# Sheets that contain sulfur: effective electron mass and mean nearest-neighbour distance

For 12 sheets that contain sulfur, the effective electron mass and mean nearest-neighbour distance were calculated with LDA in VASP and are given in the table.

| crystal | form | electron mass (mₑ) | mean nearest-neighbour distance (Å) |
|---|---|---|---|
| SnPbSeS | single layer | 0.126 | 2.65 |
| PbS | single layer | 0.150 | 2.66 |
| In4TeSe2S | single layer | 0.181 | 2.60 |
| Sb8Te5Se6S | single layer | 0.191 | 2.74 |
| Sb8Te3Se6S3 | single layer | 0.276 | 2.66 |
| Sb4Se3S3 | single layer | 0.285 | 2.60 |
| InS | single layer | 0.366 | 2.50 |
| ZrPtSe2S2 | single layer | 0.407 | 2.44 |
| MoS2 | 4 layers | 0.599 | 2.38 |
| Pt2Sn2Se5S3 | single layer | 0.639 | 2.46 |
| Pt2Sn2Se7S | single layer | 0.691 | 2.49 |
| SnS | single layer | 0.946 | 2.55 |

Among the crystals listed, the effective electron mass is largest for SnS at 0.946 mₑ and smallest for SnPbSeS at 0.126 mₑ. Where the effective electron mass is larger, the mean nearest-neighbour distance is usually smaller. SnS does not follow this tendency. Compared with ZrPtSe2S2, it has the larger effective electron mass (0.946 mₑ against 0.407 mₑ), but the larger mean nearest-neighbour distance (2.55 Å against 2.44 Å). Sb8Te5Se6S is also an exception. Although a larger effective electron mass is recorded for Sb8Te5Se6S than for SnPbSeS (0.191 mₑ vs. 0.126 mₑ), a larger mean nearest-neighbour distance is obtained for it (2.74 Å vs. 2.65 Å). Crystals that contain tin, 4 in number, have a mean effective electron mass of 0.601 mₑ. For the others the mean is 0.307 mₑ.